# Results for crystals that contain chromium: density and volume per atom

Calculations with PET-MAD-S 1.6 in UPET gave the density and volume per atom shown below for 8 crystals that contain chromium. The column for mean atomic mass follows directly from each formula and involves no calculation of the crystal.

| crystal | structure | mean atomic mass (u) | density (g/cm³) | volume per atom (Å³) |
|---|---|---|---|---|
| CsLiCrO4 | F-43m | 37 | 3.208 | 18.918 |
| CrMoO6 | P4/n | 30 | 3.809 | 13.294 |
| NbCr2Si6 | C222 | 41 | 5.328 | 12.654 |
| Cr2Al | I4/mmm | 44 | 5.865 | 12.360 |
| TiCr2WC2 | P4mm | 60 | 9.193 | 10.829 |
| TaNb4CrN6 | P3m1 | 57 | 9.082 | 10.492 |
| Cr3C2N | P-62m | 32 | 6.610 | 8.124 |
| Cr3B4 | Immm | 28 | 6.074 | 7.782 |

The density ranges from 3.208 g/cm³ for CsLiCrO4 to 9.193 g/cm³ for TiCr2WC2. Most crystals with a larger volume per atom show a lower density. The tendency does not hold for TiCr2WC2 and Cr3B4. Although TiCr2WC2 has the larger volume per atom, 10.829 Å³ against 7.782 Å³, its density of 9.193 g/cm³ is higher than the 6.074 g/cm³ of Cr3B4. The higher density of TiCr2WC2 compared with Cr3B4, despite a larger volume per atom, follows from heavier atoms: 60 u against 28 u on average. Density is the ratio of mean atomic mass to volume per atom.